**Table of defect formation energy, maximum shift of a host atom and density of states near the Fermi level, point defects in crystals that contain silicon**

Listed here are 7 point defects in crystals that contain silicon together with their defect formation energy, maximum shift of a host atom and density of states near the Fermi level, each calculated with r2SCAN in the unnamed code.

| crystal | crystal structure | defect | defect formation energy (eV) | max. shift of a host atom (Å) | DOS within 0.4 eV of the Fermi level (states/eV per atom) |
|---|---|---|---|---|---|
| SiGe2Pb | P3m1 | Pb vacancy (next to 4 Ge), cell of 31 atoms | 1.15 | 0.78 | 0.262 |
| TiPd5Si | P4/mmm | Pd interstitial, cell of 29 atoms | 1.38 | 0.17 | 0.331 |
| Si2Ge7Sn5 | R3m | H interstitial, cell of 43 atoms | 1.86 | 1.82 | 0.127 |
| CoNi3SiGe3 | Pm | Si-on-Ni antisite (next to 2 Co, 4 Ge, 2 Ni and 2 Si), cell of 32 atoms | 2.31 | 0.23 | 0.347 |
| LaFeSi | P4/nmm | La interstitial, cell of 25 atoms | 2.47 | 0.34 | 0.645 |
| CoNi3Si8 | P4/mmm | Ni vacancy (site 1 of 2), cell of 47 atoms | 2.73 | 0.14 | 0.188 |
| TaW2Si6 | C2/m | Si vacancy (next to 5 Si, 3 Ta and 2 W), cell of 26 atoms | 2.86 | 0.09 | 0.317 |

A higher defect formation energy generally goes together with a smaller maximum shift of a host atom in this table. The tendency does not hold for the La interstitial in LaFeSi and the Pd interstitial in TiPd5Si. Although the defect formation energy of the La interstitial in LaFeSi is higher (2.47 eV, compared with 1.38 eV), its maximum shift of a host atom of 0.34 Å is larger than the 0.17 Å of the Pd interstitial in TiPd5Si.

Only neutral defects are considered, and the pure elements serve as the reservoir for the atoms exchanged.